Calculated work function, maximum atomic spin moment and density of states near the Fermi level (method BLYP, code SIESTA) are tabulated for 8 films that contain manganese. The structures used here come from an earlier relaxation with PBEsol.

| crystal | crystal structure | film | work function (eV) | max. spin moment of an atom (μB) | DOS within 0.2 eV of the Fermi level (states/eV per atom) |
|---|---|---|---|---|---|
| MnFe3NiPt(110) | P4mm | 5.4 Å | 4.118 | 3.785 | 1.15 |
| Mn2CoNi(110) | P4/mmm | 8.1 Å | 4.091 | 3.456 | 1.13 |
| MnCoNiPd(110) | Pmm2 | 4.2 Å | 4.245 | 3.720 | 1.07 |
| MnFe6(100) | C2/m | 13.1 Å | 3.647 | 2.760 | 1.06 |
| V2MnFe(110) | P4/mmm | 8.0 Å | 3.932 | 0.600 | 0.88 |
| MnTe2(001) | Pa-3 | 12.6 Å | 4.067 | 3.413 | 0.86 |
| MnCoSi(100) | Pnma | 5.6 Å | 3.299 | 3.436 | 0.66 |
| MnSi(001) | P2_13 | 6.7 Å | 3.750 | 2.837 | 0.57 |

- MnFe3NiPt(110) marks the upper end of the maximum atomic spin moment range with 3.785 μB, and V2MnFe(110) the lower end with 0.600 μB.
- Where the work function is larger, the maximum atomic spin moment is usually larger too.
- The trend does not hold for V2MnFe(110) compared with MnCoSi(100). With a work function of 3.932 eV against 3.299 eV, V2MnFe(110) still has the smaller maximum atomic spin moment, 0.600 μB against 3.436 μB.
- Of the entries, 3 contain nickel. Their mean maximum atomic spin moment is 3.654 μB, compared with 2.609 μB for the remainder.